Listed below are the density, maximum zone-centre phonon frequency without LO shift, minimum optical phonon frequency and minimum direct gap of 8 crystals of three elements. None of the values is taken from experiment: each was calculated with rev-vdW-DF2, with CP2K used for the runs.

\begin{tabular}{lrrrr}
\hline
crystal & density (g/cm³) & max. phonon at Γ, no LO shift (cm⁻¹) & min. optical phonon at Γ (cm⁻¹) & minimum direct gap (eV) \\
\hline
CdGeP2 (I-42d) & 4.4 & 358.8 & 54 & 0.5 \\
GeSnS2 (R3m) & 4.6 & 236.6 & 53 & 0.3 \\
SrAl2Te4 (I422) & 4.6 & 344.3 & 33 & 1.6 \\
Zn4Se3S (P-43m) & 4.9 & 276.6 & 74 & 1.2 \\
Sc2Te2Se (R-3m) & 5.1 & 255.9 & 50 & 1.0 \\
Cd4Se3S (P-43m) & 5.2 & 245.6 & 25 & 0.5 \\
Sb2Te2S (R3m) & 5.8 & 196.9 & 47 & 0.2 \\
Hf3Se2S4 (P-3m1) & 6.6 & 322.6 & -26 & 0.9 \\
\hline
\end{tabular}

Crystals with a higher density are generally found to have a lower minimum optical phonon frequency, although the trend is not followed in every case. An exception to this is found in Sc2Te2Se and SrAl2Te4. The density of Sc2Te2Se is higher (5.1 g/cm³ against 4.6 g/cm³), yet its minimum optical phonon frequency is higher, at 50 cm⁻¹ compared with 33 cm⁻¹.

Of the crystals listed, Hf3Se2S4 has the highest density (6.6 g/cm³), while CdGeP2 has the lowest density (4.4 g/cm³). For the 5 crystals that contain sulfur, the density averages 5.4 g/cm³. The remaining crystals average 4.7 g/cm³. In the table, imaginary phonon frequencies are written as negative numbers. A negative entry therefore indicates that the structure is not stable in this form.